### Calculated substitution energy and distance to the site's neighbours of silicon-doped crystals

For 13 silicon-doped crystals, the substitution energy and distance to the site's neighbours were calculated with PET-OMat-S in UPET 0.3.1. The values are given below.

| crystal | crystal structure | defect | substitution energy (eV) | mean distance to neighbours (Å) |
|---|---|---|---|---|
| Mg3BN3 | P6_3/mmc | Si-doped, cell of 56 atoms | 2.67 | 1.6517 |
| Al3InAs2P2 | Pm | Si-doped, +2.4% biaxial strain in the (001) plane, cell of 32 atoms | 1.67 | 2.4965 |
| NbP | Imm2 | Si-doped, +0.75% biaxial strain in the (100) plane, cell of 36 atoms | 1.58 | 2.5795 |
| AlInP2 | P3m1 | Si-doped, cell of 36 atoms | 1.43 | 2.3364 |
| Ga4BiSb3 | P-4m2 | Si-doped, cell of 32 atoms | 0.94 | 2.7096 |
| ZnGeAs2 | I-42d | Si-doped, +3% biaxial strain in the (001) plane, cell of 32 atoms | 0.93 | 2.4100 |
| GaInTe2 | I4/mcm | Si-doped, cell of 32 atoms | 0.88 | 2.5794 |
| Al2TeC | R3m | Si-doped, cell of 64 atoms | 0.74 | 1.8297 |
| BaAl4 | I4/mmm | Si-doped, +1.5% biaxial strain in the (001) plane, cell of 25 atoms | −0.01 | 2.6577 |
| TiTaAlC | P-3m1 | Si-doped, cell of 32 atoms | −0.06 | 2.9570 |
| Nb2AlC | P6_3/mmc | Si-doped, cell of 32 atoms | −0.09 | 2.9777 |
| Co2NiS4 | I4_1/amd | Si-doped, cell of 28 atoms | −0.35 | 2.3054 |
| Mg2GeO4 | spinel | Si-doped, cell of 56 atoms | −2.92 | 1.6874 |

Si-doped Mg3BN3 has the highest substitution energy (2.67 eV) and Si-doped Mg2GeO4 the lowest substitution energy (−2.92 eV). In this set, the substitution energy and the distance to the site's neighbours appear unrelated. A mean substitution energy of 1.56 eV is found for the 3 crystals that contain phosphorus, against 0.27 eV for the rest.

Defect energies are given for neutral defects, with atoms exchanged with the pure elements.